For this exercise, the mean nearest-neighbour distance, electron affinity and surface energy of 7 films that contain gallium were calculated with PBEsol, using the unnamed plane-wave code, and collected in the table below.

\begin{tabular}{lrrrrr}
\hline
crystal & crystal structure & film & mean nearest-neighbour distance (Å) & electron affinity (eV) & surface energy (J/m²) \\
\hline
MgGa2SiN4(100) & I-42m & 9.1 Å & 1.820 & 5.84 & 3.3 \\
GaInN2(010) & Cm & 8.4 Å & 1.961 & 4.74 & 1.5 \\
GaAs(11-20) & wurtzite & 6.0 Å & 2.432 & 4.53 & 0.6 \\
AlGaInP3(11-20) & P3m1 & 9.9 Å & 2.371 & 4.43 & 0.8 \\
AlGaIn2P4(010) & Cm & 8.0 Å & 2.388 & 4.15 & 0.8 \\
Ga4BSb2As3(11-20) & R3m & 4.0 Å & 2.340 & 3.84 & 0.5 \\
Ga2In3As5(11-20) & R3m & 4.2 Å & 2.479 & 3.69 & 0.5 \\
\hline
\end{tabular}

Crystals with a larger electron affinity mostly had a higher surface energy as well, though the tendency was not strict. For GaAs(11-20) compared with AlGaIn2P4(010), the tendency was reversed. The electron affinity was 4.53 eV against 4.15 eV, while the surface energy was 0.6 J/m² against 0.8 J/m², so GaAs(11-20) had the larger electron affinity and still the lower surface energy. Averaged over the 3 crystals that contain arsenic, the electron affinity was 4.02 eV. The remaining crystals averaged 4.79 eV.